This table lists mean nearest-neighbour distance and effective electron mass for 9 crystals that contain scandium, all calculated with revPBE in SIESTA.

```
crystal             mean nearest-neighbour distance (Å)  electron mass (mₑ)
ScInN2 (R-3m)                                    2.3027                0.21
Sc2InN3 (P-3m1)                                  2.2861                0.52
La2YScO6 (Amm2)                                  2.2238                1.04
YScN2 (P3m1)                                     2.1956                0.75
YScGaN3 (I4mm)                                   2.1685                0.16
ScInN2 (P-4m2)                                   2.1471                0.27
ScAlBi2O6 (P4/mmm)                               2.0963                0.17
ScInCu2O4 (P2/m)                                 1.9513                0.62
ScAlGaInO6 (Cm)                                  1.8993                0.33
```

If you try to line up effective electron mass against mean nearest-neighbour distance here, no pattern really shows up. ScInN2 (R-3m) has the largest mean nearest-neighbour distance here, 2.3027 Å. At the other end is ScAlGaInO6, with 1.8993 Å.